For 15 crystals that contain mercury, we calculated the effective hole mass and volume per atom with r2SCAN, using VASP. The results are collected in the table below. Unlike the other columns, the mean atomic mass is fixed by the formula and was not calculated.

<table>
<tr><th>crystal</th><th>structure</th><th>mean atomic mass (u)</th><th>hole mass (mₑ)</th><th>volume per atom (Å³)</th></tr>
<tr><td>AgHgSCl</td><td>Pmma</td><td>94.0</td><td>1.5</td><td>25.648</td></tr>
<tr><td>Li2HgSiSe4</td><td>I-42m</td><td>69.8</td><td>1.4</td><td>23.984</td></tr>
<tr><td>HgSbAsO6</td><td>P312</td><td>54.8</td><td>1.0</td><td>12.439</td></tr>
<tr><td>HgTe</td><td>P3_221</td><td>164.1</td><td>0.7</td><td>32.767</td></tr>
<tr><td>Mg5Hg3SeS7</td><td>P3m1</td><td>64.2</td><td>0.5</td><td>24.317</td></tr>
<tr><td>HgPbSe2</td><td>I4/mcm</td><td>141.4</td><td>0.4</td><td>25.696</td></tr>
<tr><td>Mg4Hg2SeS5</td><td>P3m1</td><td>61.5</td><td>0.3</td><td>24.277</td></tr>
<tr><td>Cd4HgS5</td><td>R3m</td><td>81.1</td><td>0.3</td><td>25.594</td></tr>
<tr><td>ZnHgS2</td><td>P3m1</td><td>82.5</td><td>0.3</td><td>22.674</td></tr>
<tr><td>Cd3HgSe2S2</td><td>Cm</td><td>95.0</td><td>0.3</td><td>27.328</td></tr>
<tr><td>Cd5HgSe3S3</td><td>P3m1</td><td>91.3</td><td>0.3</td><td>27.286</td></tr>
<tr><td>Cd3HgSe2S2</td><td>Pmm2</td><td>95.0</td><td>0.2</td><td>27.319</td></tr>
<tr><td>Cd3HgTe3Se</td><td>Cm</td><td>124.9</td><td>0.2</td><td>33.740</td></tr>
<tr><td>ZnHg3S4</td><td>P6_3mc</td><td>99.4</td><td>0.2</td><td>24.317</td></tr>
<tr><td>Cd3HgTe4</td><td>R3m</td><td>131.0</td><td>0.1</td><td>35.388</td></tr>
</table>

The volume per atom ranges from 12.439 Å³ for HgSbAsO6 to 35.388 Å³ for Cd3HgTe4. Crystals with a higher mean atomic mass tend to have a larger volume per atom as well, although the trend is not strict. An example that departs from the trend is ZnHg3S4. Its mean atomic mass of 99.4 u lies above the 91.3 u of Cd5HgSe3S3, yet its volume per atom is smaller: 24.317 Å³ against 27.286 Å³. HgPbSe2 and Cd3HgSe2S2 (Cm) also depart from the trend. Although HgPbSe2 has the higher mean atomic mass of the two, 141.4 u compared with 95.0 u, its volume per atom is smaller, 25.696 Å³ against 27.328 Å³. The 3 crystals that contain tellurium have a mean volume per atom of 33.965 Å³, the others one of 24.240 Å³.